# Densities of states near the Fermi level of crystals of space group P3m1

Here we have calculated the densities of states near the Fermi level for 15 crystals of space group P3m1, using LAK as the method and VASP as the program, and collected the results in a table. The geometry of each crystal was taken from a previous relaxation, which used r2SCAN+rVV10 as its method. The mean atomic mass in the table is not a result of the calculations. It follows directly from the chemical formula.

| crystal | DOS within 0.2 eV of the Fermi level (states/eV per atom) | mean atomic mass (u) |
|---|---|---|
| IrTeO | 0.970 | 112 |
| Re2TeSe3 | 0.957 | 123 |
| TaNbTe3S | 0.936 | 115 |
| NbWTe3S | 0.591 | 115 |
| VWSe2S2 | 0.553 | 76 |
| HfNbTe3S | 0.494 | 114 |
| Sn2TeSe3 | 0.477 | 100 |
| TaPt2Te3Se3 | 0.399 | 132 |
| TiWSe2S2 | 0.293 | 76 |
| ZrWSe2S2 | 0.290 | 83 |
| HfWSe2S2 | 0.262 | 97 |
| Ga2InSbN2 | 0.186 | 67 |
| AlGa2SbN2 | 0.174 | 53 |
| HfTeO | 0.147 | 107 |
| Ga2BSbN2 | 0.127 | 50 |

There is a clear trend between the density of states near the Fermi level and the mean atomic mass. On the whole, the crystals with a higher density of states near the Fermi level also show a higher mean atomic mass. An exception can be found in IrTeO and TaPt2Te3Se3. With 0.970 states/eV per atom, IrTeO has a higher density of states near the Fermi level than TaPt2Te3Se3 with 0.399 states/eV per atom, yet its mean atomic mass (112 u) is lower than the mean atomic mass of TaPt2Te3Se3 (132 u). Among the crystals listed, 3 contain gallium. Their density of states near the Fermi level averages 0.162 states/eV per atom, compared with 0.531 states/eV per atom for the others. Reading down the column, we find that the density of states near the Fermi level is highest for IrTeO, at 0.970 states/eV per atom, and lowest for Ga2BSbN2, at 0.127 states/eV per atom. A clean comparison is possible when only one element changes, moving down a group of the periodic table. In the series TiWSe2S2 0.293 states/eV per atom, ZrWSe2S2 0.290 states/eV per atom, HfWSe2S2 0.262 states/eV per atom, the density of states near the Fermi level falls at every step.